# Bulk modulus, band gap and volume per atom of crystals that contain zinc

For 13 crystals that contain zinc, the bulk modulus, band gap and volume per atom given below were obtained from LDA calculations carried out in SIESTA.

<table>
<tr><th>crystal</th><th>structure</th><th>bulk modulus (GPa)</th><th>band gap (eV)</th><th>volume per atom (Å³)</th></tr>
<tr><td>Zn2AsI</td><td>R3m</td><td>40</td><td>0.31</td><td>25.8</td></tr>
<tr><td>Zn2AsBr</td><td>R3m</td><td>44</td><td>0.00</td><td>23.8</td></tr>
<tr><td>ZnCd2Hg2Te5</td><td>Imm2</td><td>50</td><td>0.17</td><td>32.3</td></tr>
<tr><td>Zn3CdTe2Se2</td><td>P3m1</td><td>57</td><td>0.00</td><td>26.3</td></tr>
<tr><td>MgZnSe2</td><td>Pmc2_1</td><td>59</td><td>1.95</td><td>24.0</td></tr>
<tr><td>YZn</td><td>CsCl type</td><td>68</td><td>0.00</td><td>20.6</td></tr>
<tr><td>Zn3CuS4</td><td>P-43m</td><td>88</td><td>0.00</td><td>18.4</td></tr>
<tr><td>ZnS</td><td>NiAs type</td><td>109</td><td>0.34</td><td>15.8</td></tr>
<tr><td>ZnCd2F6</td><td>P-3m1</td><td>134</td><td>2.93</td><td>11.6</td></tr>
<tr><td>ZnCdO2</td><td>P3m1</td><td>135</td><td>0.00</td><td>13.4</td></tr>
<tr><td>NbZn3</td><td>Cu3Au type</td><td>161</td><td>0.00</td><td>13.9</td></tr>
<tr><td>ZnSiN2</td><td>R3m</td><td>200</td><td>0.99</td><td>10.2</td></tr>
<tr><td>ZnCdRh4O8</td><td>F-43m</td><td>216</td><td>0.71</td><td>11.2</td></tr>
</table>

No crystal in the table exceeds the bulk modulus of ZnCdRh4O8 (216 GPa), and none falls below that of Zn2AsI (40 GPa). A larger volume per atom is, for most entries, accompanied by a lower bulk modulus. The trend does not hold for ZnCd2Hg2Te5 and Zn2AsI. Although the volume per atom of ZnCd2Hg2Te5, 32.3 Å³, is larger than that of Zn2AsI, 25.8 Å³, the bulk modulus of ZnCd2Hg2Te5 (50 GPa) is higher than that of Zn2AsI (40 GPa). Calculations of this kind do not show whether all of these crystals can be made, and some of them exist only on paper.